This table records the calculated maximum atomic spin moment, density of states near the Fermi level and defect formation energy for 14 platinum vacancies. All calculations were done with PBEsol in the unnamed plane-wave code.

| crystal | crystal structure | defect | max. spin moment of an atom (μB) | DOS within 0.4 eV of the Fermi level (states/eV per atom) | defect formation energy (eV) |
|---|---|---|---|---|---|
| MnPt8 | I4/mmm | Pt vacancy (next to 2 Mn and 10 Pt), cell of 26 atoms | 3.6 | 1.117 | 1.00 |
| Sc2MnPt9 | P4/mmm | Pt vacancy (site 4 of 4), cell of 23 atoms | 3.8 | 0.675 | 1.85 |
| FeNiPt2 | P4/mmm | Pt vacancy, cell of 31 atoms | 3.2 | 0.912 | 2.13 |
| MnNi9Pt2 | Cmmm | Pt vacancy, cell of 23 atoms | 3.1 | 1.374 | 2.13 |
| Fe9CoPt2 | P2/m | Pt vacancy, cell of 23 atoms | 2.8 | 0.815 | 2.16 |
| CoNiPt2 | Cmmm | Pt vacancy (site 1 of 2), cell of 31 atoms | 2.0 | 1.335 | 2.19 |
| FeNi2Pt | Cmmm | Pt vacancy, cell of 31 atoms | 3.0 | 1.035 | 2.19 |
| FeNi6Pt | Fm-3m | Pt vacancy, cell of 31 atoms | 3.0 | 1.168 | 2.38 |
| Fe6CoPt | R-3m | Pt vacancy, cell of 31 atoms | 2.8 | 0.780 | 2.45 |
| MnFeNiPt | P4mm | Pt vacancy, cell of 31 atoms | 3.4 | 0.935 | 2.53 |
| Fe2NiPt | Cmmm | Pt vacancy, cell of 31 atoms | 2.8 | 0.841 | 2.68 |
| Fe12PdPt3 | I4/mmm | Pt vacancy (site 1 of 2), cell of 31 atoms | 2.7 | 1.174 | 2.94 |
| NbCo4Pt | F-43m | Pt vacancy, cell of 23 atoms | 1.2 | 1.371 | 3.26 |
| Ti2VPt | Heusler | Pt vacancy, cell of 31 atoms | 1.5 | 1.032 | 4.69 |

The highest defect formation energy in the table was found for the Pt vacancy in Ti2VPt (4.69 eV), the lowest defect formation energy for the Pt vacancy in MnPt8 (1.00 eV). The defect formation energy and the maximum atomic spin moment mostly ran in opposite directions: crystals with a higher defect formation energy generally showed a smaller maximum atomic spin moment.

Comparing the Pt vacancy in MnFeNiPt with the Pt vacancy in Fe9CoPt2 went against the tendency: the defect formation energy of the Pt vacancy in MnFeNiPt was higher (2.53 eV against 2.16 eV), yet its maximum atomic spin moment was larger (3.4 μB against 2.8 μB). Another exception was found for the Pt vacancy in Fe2NiPt and the Pt vacancy in CoNiPt2. Although the defect formation energy of the Pt vacancy in Fe2NiPt was higher (2.68 eV, compared with 2.19 eV for the Pt vacancy in CoNiPt2), its maximum atomic spin moment of 2.8 μB was larger than the 2.0 μB of the Pt vacancy in CoNiPt2. Splitting the table gave a mean defect formation energy of 1.88 eV for the 4 crystals that contain manganese and of 2.71 eV for the rest.

The defect energies were for neutral defects, with atoms added or removed by exchange with the pure elements.